Listed here are the mean nearest-neighbour distance and density of 12 crystals of two elements, as obtained from PBE calculations run in SIESTA.

| crystal | mean nearest-neighbour distance (Å) | density (g/cm³) |
|---|---|---|
| TcO3 (ReO3 type) | 1.8865 | 4.511 |
| TiO2 (P4_2/nmc) | 1.8984 | 4.338 |
| Ta2O5 (I4/mmm) | 1.9133 | 5.516 |
| Mn6O (P-31m) | 1.9529 | 8.020 |
| Nb2N (P-31m) | 2.1690 | 8.119 |
| MoN (P6_3/mmc) | 2.1696 | 8.997 |
| NiP3 (Im-3) | 2.2640 | 4.136 |
| NbP (rock salt) | 2.5414 | 6.266 |
| Al3Ru2 (I4/mmm) | 2.5676 | 6.757 |
| LiAg (CsCl type) | 2.7421 | 6.006 |
| Li3As (Cu3Au type) | 2.8136 | 2.523 |
| PdSn4 (Ccce) | 2.8424 | 7.620 |

Knowing the mean nearest-neighbour distance of a crystal in this table tells little about its density. The highest density in the table belongs to MoN, at 8.997 g/cm³. The lowest belongs to Li3As, at 2.523 g/cm³. Densities calculated with PBE are usually slightly too low, because the volumes come out slightly larger than measured.